### Crystals of space group P6_3/mmc compared by volume per atom, formation energy and density

For a first look at crystals of space group P6_3/mmc, the table shows the volume per atom, formation energy and density of 12 of them, as calculated with MACE-MPA-0 in MACE. You do not need a calculation for the mean atomic mass: it comes straight from the formula.

\begin{tabular}{lrrrr}
\hline
crystal & volume per atom (Å³) & mean atomic mass (u) & formation energy (eV/atom) & density (g/cm³) \\
\hline
CaMg2 & 28.375 & 29.56 & -0.1154 & 1.73 \\
Na2CdSn & 27.572 & 69.27 & -0.2021 & 4.17 \\
CuScO2 & 13.064 & 35.12 & -2.5122 & 4.46 \\
CaInAs & 25.871 & 76.61 & -0.4530 & 4.92 \\
MgZn2 & 16.546 & 51.69 & -0.1303 & 5.19 \\
BaGeO3 & 14.508 & 51.59 & -2.3022 & 5.90 \\
Zr3C2 & 15.896 & 59.54 & -0.7092 & 6.22 \\
Fe2Si & 11.150 & 46.59 & -0.3085 & 6.94 \\
HfAl2 & 17.376 & 77.48 & -0.4468 & 7.40 \\
ZrInNi2 & 16.302 & 80.86 & -0.4151 & 8.24 \\
CoNi3 & 10.927 & 58.75 & 0.0112 & 8.93 \\
VPtSi & 13.621 & 91.37 & -0.5575 & 11.14 \\
\hline
\end{tabular}

The formation energy does not follow the volume per atom in any clear way for these crystals. Of all the crystals in the table, CoNi3 has the highest formation energy, 0.0112 eV/atom, and CuScO2 has the lowest, -2.5122 eV/atom.